## Films that contain silicon: density of states near the Fermi level and work function

This table covers 7 films that contain silicon and gives density of states near the Fermi level and work function for each. The values come from HSE06 calculations run in VASP 6.6.1. All crystal structures had been relaxed with r2SCAN before these calculations.

```
crystal        crystal structure    film  DOS within 0.2 eV of the Fermi level (states/eV per atom)  work function (eV)
Ni2Si(111)          antifluorite   9.1 Å                                                      0.263                 4.8
ScAuSi(11-20)              P-6m2   4.2 Å                                                      0.506                 4.3
Si7C(100)                   C2/m   7.5 Å                                                      0.280                 5.0
ZrTiSi4(010)                 P-1  15.1 Å                                                      0.240                 3.8
BaSi2(11-20)           CdI2 type  10.1 Å                                                      0.195                 3.0
NiSi(001)                   Pnma  13.8 Å                                                      0.256                 4.5
CaSi2(11-20)                R-3m   7.7 Å                                                      0.168                 3.5
```

Crystals with a higher density of states near the Fermi level tend to have a larger work function. Exceptions exist. Take ScAuSi(11-20): its density of states near the Fermi level, 0.506 states/eV per atom, is higher than that of Ni2Si(111), 0.263 states/eV per atom. Yet its work function, 4.3 eV, is smaller than that of Ni2Si(111), 4.8 eV. At the top for density of states near the Fermi level stands ScAuSi(11-20), with 0.506 states/eV per atom. At the bottom stands CaSi2(11-20), with 0.168 states/eV per atom.